A table of mean nearest-neighbour distance, formation energy and minimum direct gap for crystals that contain barium

The following table collects mean nearest-neighbour distance, formation energy and minimum direct gap for 7 crystals that contain barium. These are calculated values, obtained with MS-B86bl using VASP 6.6.1. We should keep in mind that the mean atomic mass is taken from the formula. It is not a calculated result.

<table>
<tr><th>crystal</th><th>structure</th><th>mean nearest-neighbour distance (Å)</th><th>formation energy (eV/atom)</th><th>mean atomic mass (u)</th><th>minimum direct gap (eV)</th></tr>
<tr><td>Ba3SeS2</td><td>P-3m1</td><td>3.2598</td><td>-2.1609</td><td>93</td><td>2.702</td></tr>
<tr><td>BaBr2</td><td>fluorite</td><td>3.3996</td><td>-2.3150</td><td>99</td><td>5.407</td></tr>
<tr><td>BaSrO2</td><td>P4/mmm</td><td>2.7077</td><td>-2.5070</td><td>64</td><td>2.648</td></tr>
<tr><td>Ba2TiSnO6</td><td>Fm-3m</td><td>2.1873</td><td>-2.5896</td><td>54</td><td>3.041</td></tr>
<tr><td>BaTiO3</td><td>R3m</td><td>2.0828</td><td>-3.0460</td><td>47</td><td>2.894</td></tr>
<tr><td>Ba2ZrTiO6</td><td>Fm-3m</td><td>2.1975</td><td>-3.1417</td><td>51</td><td>2.652</td></tr>
<tr><td>Ba2HfTiO6</td><td>Fm-3m</td><td>2.1939</td><td>-3.1720</td><td>60</td><td>2.712</td></tr>
</table>

Crystals with a higher formation energy tend to have a higher mean atomic mass as well. BaTiO3 and Ba2HfTiO6 are one example that goes against this tendency. BaTiO3 has the higher formation energy (-3.0460 eV/atom against -3.1720 eV/atom), but its mean atomic mass is lower: 47 u against 60 u.